I computed band gap, volume per atom, density and shortest interatomic distance for 12 crystals that contain beryllium with PBEsol, using the unnamed code. The results are in the table.

```
crystal             band gap (eV)  volume per atom (Å³)  density (g/cm³)  shortest distance (Å)
Be2Si (Fm-3m)                 0.0                  12.1             2.10                  2.278
TiBe12 (I4/mmm)               0.0                   8.5             2.36                  2.063
Be12Mo (I4/mmm)               0.0                   8.3             3.14                  2.091
BeTe (rock salt)              0.0                  18.6             6.09                  2.651
BeBr2 (Fm-3m)                 0.3                  21.8             4.29                  2.768
BeSe (zinc blende)            2.5                  16.9             4.33                  2.221
BeS (P6_422)                  2.5                  13.1             2.60                  2.144
Be3N2 (R3m)                   2.7                   6.8             2.71                  1.646
Be3N2 (P6_3/mmc)              3.2                   6.8             2.70                  1.638
BeS (P4/nmm)                  3.4                  16.8             2.04                  2.113
BeBr2 (Ibam)                  5.2                  29.1             3.21                  2.182
BeO (wurtzite)                7.5                   6.9             3.02                  1.644
```

The volume per atom and the shortest interatomic distance tend to rise together in this table. Compare BeS (P4/nmm) and Be2Si. The volume per atom of BeS (P4/nmm) is larger (16.8 Å³ against 12.1 Å³), but its shortest interatomic distance, 2.113 Å, is smaller than that of Be2Si, 2.278 Å.